# Computed minimum optical phonon frequency and volume per atom for a set of crystals of space group P4/mmm

We begin with a table of 18 crystals of space group P4/mmm and their minimum optical phonon frequency and volume per atom. The values come from calculations with r2SCAN, carried out in the unnamed code.

| crystal | min. optical phonon at Γ (cm⁻¹) | volume per atom (Å³) |
|---|---|---|
| HfSnO4 | -348 | 10.85 |
| Ga2PN | -255 | 13.32 |
| CdGeSe2 | -124 | 22.59 |
| KLaZr2O6 | -71 | 14.11 |
| ZnSnPF | -69 | 18.83 |
| KLaTi2O6 | -53 | 11.92 |
| K2ICl | 37 | 38.74 |
| Ba2HfNbO6 | 91 | 14.19 |
| LiInO | 91 | 13.28 |
| AgAu | 92 | 17.33 |
| TaCo2Ag | 100 | 13.29 |
| HfTi3 | 108 | 18.62 |
| Cu2RuMo | 110 | 13.11 |
| ZrVSi2 | 113 | 17.22 |
| TaWGe4 | 121 | 15.54 |
| Ti2AlIr | 122 | 15.40 |
| Ti2AlPt | 124 | 15.83 |
| Co2RuMo | 149 | 12.20 |

The minimum optical phonon frequency ranges from -348 cm⁻¹ for HfSnO4 to 149 cm⁻¹ for Co2RuMo. The minimum optical phonon frequency and the volume per atom seem to vary independently of each other in this table.

The table gives the phonon frequencies of the structure. Negative values here are imaginary frequencies, which indicate that the structure is not stable in this arrangement. Calculations of this kind do not tell us whether all of these crystals can actually be made, and some of them exist only on paper.